**Formation energy and minimum direct gap of crystals of space group P1: calculated values**

Calculations with PBE in Quantum ESPRESSO provided the formation energy and minimum direct gap of the 9 crystals of space group P1 collected in the following table. The column for mean atomic mass is derived from the composition of each crystal rather than from the calculations.

| crystal | formation energy (eV/atom) | minimum direct gap (eV) | mean atomic mass (u) |
|---|---|---|---|
| Si2GeSn3Se12 | -0.2549 | 1.03 | 80 |
| Si2GeSn3S12 | -0.3412 | 1.55 | 48 |
| Ga3In5O12 | -1.5955 | 1.22 | 49 |
| Si2GeSn3O12 | -1.7881 | 2.50 | 38 |
| Al3In5O12 | -1.9856 | 1.88 | 42 |
| Al3Ga5O12 | -2.1645 | 3.15 | 31 |
| Al5GaWO12 | -2.5227 | 3.12 | 31 |
| ZrTiSi2O8 | -2.9613 | 4.22 | 27 |
| ZrHfSi2O8 | -3.0355 | 4.76 | 38 |

As a rule, though with some deviations, the crystals whose formation energy is higher are those whose minimum direct gap is smaller. One deviation concerns Si2GeSn3S12 and Ga3In5O12. The formation energy is higher for Si2GeSn3S12, at -0.3412 eV/atom against -1.5955 eV/atom, but the minimum direct gap of Si2GeSn3S12, 1.55 eV, is larger than that of Ga3In5O12, 1.22 eV.

For the crystals Si2GeSn3O12 -1.7881 eV/atom, Si2GeSn3S12 -0.3412 eV/atom, Si2GeSn3Se12 -0.2549 eV/atom, related by substitution of one element down a group of the periodic table, each step brings an increase in the formation energy. Among the crystals in the table, 3 contain germanium. Their mean formation energy is -0.7947 eV/atom, compared with -2.3775 eV/atom for the remainder.

Calculations of this kind do not establish whether all of these crystals can be synthesized, and some of them exist only as theoretical structures.